### Lattice parameter a and maximum zone-centre phonon frequency without LO shift for a set of crystals of the CdI2 type

The following values of the lattice parameter a and maximum zone-centre phonon frequency without LO shift refer to 8 crystals of the CdI2 type and were obtained from PBEsol calculations performed with the unnamed plane-wave code. The mean atomic mass is included for reference. It is derived from the composition, not calculated.

```
crystal  a (Å)  mean atomic mass (u)  max. phonon at Γ, no LO shift (cm⁻¹)
AgW2      4.58                   159                                 183.4
NbW2      4.51                   154                                 240.4
Ta2C      3.10                   125                                 666.9
Hf2N      3.21                   124                                 519.4
TiTe2     3.70                   101                                 277.1
Mo2C      3.03                    68                                 624.5
Zr2N      3.26                    65                                 508.9
Ti2N      2.97                    37                                 593.1
```

The maximum zone-centre phonon frequency without LO shift ranges from 183.4 cm⁻¹ for AgW2 to 666.9 cm⁻¹ for Ta2C. The lattice parameter a and the maximum zone-centre phonon frequency without LO shift tend to move in opposite directions: where the lattice parameter a is larger, the maximum zone-centre phonon frequency without LO shift is mostly lower. Ta2C and Ti2N illustrate that the relation is not strict: Ta2C has the larger lattice parameter a of the two (3.10 Å against 2.97 Å), yet the higher maximum zone-centre phonon frequency without LO shift (666.9 cm⁻¹ against 593.1 cm⁻¹). In the series Ti2N 593.1 cm⁻¹, Zr2N 508.9 cm⁻¹, Hf2N 519.4 cm⁻¹, in which one element is replaced by the next member of its group, the maximum zone-centre phonon frequency without LO shift does not change in one direction throughout.